**Crystals that contain oxygen: calculated maximum atomic spin moments**

We calculated the maximum atomic spin moments of 6 crystals that contain oxygen with optB86b-vdW+U, using VASP, and the results are collected in the table. The crystal structures were relaxed beforehand with r2SCAN. The mean atomic mass is not a calculated result. It follows directly from the formula.

```
crystal,structure,max. spin moment of an atom (μB),mean atomic mass (u)
Ba6Ni5O15,R32,1.721,52
MnFe2O4,spinel,4.372,33
Ti2MnO4,spinel,4.484,31
V2MnO4,spinel,4.496,32
MnAl2O4,spinel,4.552,25
TiMnO3,R3c,4.606,30
```

The maximum atomic spin moment and the mean atomic mass tend to run against each other. Where the maximum atomic spin moment is larger, the mean atomic mass is mostly lower. One exception is V2MnO4 compared with Ti2MnO4. Although the maximum atomic spin moment of V2MnO4 is larger, at 4.496 μB against 4.484 μB, its mean atomic mass of 32 u is higher than the 31 u of Ti2MnO4. Of all the crystals listed, TiMnO3 has the largest maximum atomic spin moment (4.606 μB) and Ba6Ni5O15 the smallest (1.721 μB).